# Elastic constant C13 and Young's modulus of crystals that contain gold

For 12 crystals that contain gold, the elastic constant C13 and Young's modulus were calculated with PET-MAD-S 1.6 using UPET 0.3.1, and the results are collected in the table.

```
crystal             C13 (GPa)  Young's modulus (GPa)
InAu5 (R32)                89                  52.84
Cs2AuPCl6 (P4/mmm)         13                  37.94
Cu3Au2PdSn6 (R3)           55                  69.02
LaGa3Au (I-4m2)            61                  87.04
InAuSn2 (P-3m1)            33                  38.14
Zn3Ag3Au2 (P4mm)           86                  67.51
AgAuSn (R3m)               83                  43.31
InAuPd2 (P-3m1)           109                  94.07
ZrAuPb2 (P4/nmm)           47                  48.33
InAuSb2 (R3m)              47                  21.85
InAu3Sn4 (P-3m1)           49                  31.80
Au3PtIr2 (P4mm)           137                 130.86
```

The elastic constant C13 ranged from 13 GPa for Cs2AuPCl6 to 137 GPa for Au3PtIr2, so these two crystals had the lowest and the highest elastic constant C13 in the set. The elastic constant C13 and the Young's modulus mostly rose together: crystals with a higher elastic constant C13 generally showed a higher Young's modulus. The tendency did not hold for InAu5 and LaGa3Au. Although the elastic constant C13 of InAu5 was higher (89 GPa, compared with 61 GPa), its Young's modulus came out lower (52.84 GPa, compared with 87.04 GPa).